# Point defects in crystals that contain iodine: defect formation energy and maximum shift of a host atom

This page collects defect formation energy and maximum shift of a host atom for 14 point defects in crystals that contain iodine. All values come from PBE calculations in VASP.

```
crystal     crystal structure                                            defect  defect formation energy (eV)  max. shift of a host atom (Å)
CsRbICl                  P4mm                Cl-on-I antisite, cell of 32 atoms                        -0.741                           0.41
CsI                 CsCl type                       I vacancy, cell of 31 atoms                         0.347                           0.03
Sr2H3I                  P-3m1        H vacancy (12-fold site), cell of 23 atoms                         0.897                           0.06
Hg2AsI                    R3m                       I vacancy, cell of 27 atoms                         1.855                           0.48
CdHgAsI                   R3m                       I vacancy, cell of 27 atoms                         1.995                           0.47
KTlI2                  P4/mmm                 Cu interstitial, cell of 33 atoms                         2.079                           0.47
Mg2CdPI2Cl             P4/mmm                      Cl vacancy, cell of 27 atoms                         2.489                           0.35
Li4PbSe2I2             P4/mmm  Pb-on-I antisite (4-fold site), cell of 36 atoms                         2.501                           0.13
Tl3ICl2                 P-6m2                       I vacancy, cell of 23 atoms                         2.585                           0.20
Mg2AsI                    R3m                      As vacancy, cell of 27 atoms                         2.594                           0.97
RbI                 rock salt                 Cu interstitial, cell of 33 atoms                         2.926                           0.14
Li4IN                    R-3m                       I vacancy, cell of 23 atoms                         2.959                           0.09
La2Ir2I              P6_3/mmc                Ir-on-I antisite, cell of 30 atoms                         3.020                           0.41
Cs2SnI6                 Fm-3m                      Cs vacancy, cell of 35 atoms                         4.097                           0.07
```

We find no clear link between maximum shift of a host atom and defect formation energy in these data. On average, the defect formation energy comes to 1.234 eV for the 3 crystals that contain caesium and to 2.355 eV for the rest.

The defects are neutral, and their energies refer to atoms exchanged with the pure elements.